Calculated values of basal-plane product of resistivity and mean free path and phonon-limited resistivity at 300 K for 14 crystals of two elements are collected in the table. The calculations used PBEsol in the unnamed plane-wave code. The column of mean atomic mass follows from the formula alone.

```json
[
  {"crystal": "Au2Sn (I4/mcm)", "basal-plane product of resistivity and mean free path (×10⁻¹⁶ Ω m²)": 15.2, "mean atomic mass (u)": 170.88, "resistivity from phonons at 300 K (μΩ cm)": 19.0},
  {"crystal": "InAu2 (I4/mcm)", "basal-plane product of resistivity and mean free path (×10⁻¹⁶ Ω m²)": 14.3, "mean atomic mass (u)": 169.59, "resistivity from phonons at 300 K (μΩ cm)": 11.0},
  {"crystal": "W2Mo (CdI2 type)", "basal-plane product of resistivity and mean free path (×10⁻¹⁶ Ω m²)": 7.4, "mean atomic mass (u)": 154.54, "resistivity from phonons at 300 K (μΩ cm)": 5.3},
  {"crystal": "AgPt (I4_1/amd)", "basal-plane product of resistivity and mean free path (×10⁻¹⁶ Ω m²)": 15.0, "mean atomic mass (u)": 151.48, "resistivity from phonons at 300 K (μΩ cm)": 12.0},
  {"crystal": "PtRu2 (CdI2 type)", "basal-plane product of resistivity and mean free path (×10⁻¹⁶ Ω m²)": 3.9, "mean atomic mass (u)": 132.41, "resistivity from phonons at 300 K (μΩ cm)": 9.4},
  {"crystal": "Hf2Al (I4/mcm)", "basal-plane product of resistivity and mean free path (×10⁻¹⁶ Ω m²)": 16.5, "mean atomic mass (u)": 127.99, "resistivity from phonons at 300 K (μΩ cm)": 51.9},
  {"crystal": "PtRu3 (P-6m2)", "basal-plane product of resistivity and mean free path (×10⁻¹⁶ Ω m²)": 5.0, "mean atomic mass (u)": 124.57, "resistivity from phonons at 300 K (μΩ cm)": 10.1},
  {"crystal": "CdPd (WC type)", "basal-plane product of resistivity and mean free path (×10⁻¹⁶ Ω m²)": 9.3, "mean atomic mass (u)": 109.41, "resistivity from phonons at 300 K (μΩ cm)": 5.3},
  {"crystal": "PdSe (NiAs type)", "basal-plane product of resistivity and mean free path (×10⁻¹⁶ Ω m²)": 16.3, "mean atomic mass (u)": 92.70, "resistivity from phonons at 300 K (μΩ cm)": 37.5},
  {"crystal": "HfAl2 (I4/mmm)", "basal-plane product of resistivity and mean free path (×10⁻¹⁶ Ω m²)": 11.4, "mean atomic mass (u)": 77.48, "resistivity from phonons at 300 K (μΩ cm)": 17.3},
  {"crystal": "Zr2S (P6_3/mmc)", "basal-plane product of resistivity and mean free path (×10⁻¹⁶ Ω m²)": 28.7, "mean atomic mass (u)": 71.50, "resistivity from phonons at 300 K (μΩ cm)": 48.3},
  {"crystal": "Ti2Cd (I4/mmm)", "basal-plane product of resistivity and mean free path (×10⁻¹⁶ Ω m²)": 13.9, "mean atomic mass (u)": 69.38, "resistivity from phonons at 300 K (μΩ cm)": 36.0},
  {"crystal": "Zr3C2 (R-3m)", "basal-plane product of resistivity and mean free path (×10⁻¹⁶ Ω m²)": 17.6, "mean atomic mass (u)": 59.54, "resistivity from phonons at 300 K (μΩ cm)": 19.4},
  {"crystal": "CaSi2 (CdI2 type)", "basal-plane product of resistivity and mean free path (×10⁻¹⁶ Ω m²)": 26.1, "mean atomic mass (u)": 32.08, "resistivity from phonons at 300 K (μΩ cm)": 21.5}
]
```

The basal-plane product of resistivity and mean free path and the phonon-limited resistivity at 300 K tend to rise together: a crystal whose basal-plane product of resistivity and mean free path is larger usually has a higher phonon-limited resistivity at 300 K. Against the trend, the phonon-limited resistivity at 300 K of Au2Sn (19.0 μΩ cm) is lower than that of Ti2Cd (36.0 μΩ cm), even though the basal-plane product of resistivity and mean free path of Au2Sn is larger, 15.2 ×10⁻¹⁶ Ω m² against 13.9 ×10⁻¹⁶ Ω m². On average, the basal-plane product of resistivity and mean free path is 8.0 ×10⁻¹⁶ Ω m² for the 3 crystals that contain platinum and 16.1 ×10⁻¹⁶ Ω m² for the others. At the top of the range, Zr2S reaches a basal-plane product of resistivity and mean free path of 28.7 ×10⁻¹⁶ Ω m². At the bottom stands PtRu2 with 3.9 ×10⁻¹⁶ Ω m².